# The ionisation energy and electron affinity of sheets that contain tungsten, as calculated

Listed below are 9 sheets that contain tungsten with their ionisation energy and electron affinity. All values were calculated with LDA in VASP.

```
crystal                             form  ionisation energy (eV)  electron affinity (eV)
WMoO4                       single layer                   6.791                     5.6
W2MoTe6                     single layer                   5.033                     3.8
WMo3Se2S6                   single layer                   5.922                     4.1
W2SeS3                      single layer                   5.757                     3.8
WMo3S8                      single layer                   6.098                     4.3
W3Se4S2                     single layer                   5.507                     3.8
WMo2Te6                     single layer                   5.090                     3.9
WSe2       turned 180°, Se over a hollow                   5.314                     3.9
W3MoSe2S6                   single layer                   5.815                     4.0
```

- The ionisation energy and the electron affinity broadly rise together: the crystals with a higher ionisation energy mostly have a larger electron affinity.
- This does not hold for W2SeS3 and WMo2Te6. The ionisation energy of W2SeS3 is higher (5.757 eV against 5.090 eV), but its electron affinity is smaller, at 3.8 eV against 3.9 eV.
- The highest ionisation energy in the table is found for WMoO4 (6.791 eV), and the lowest for W2MoTe6 (5.033 eV).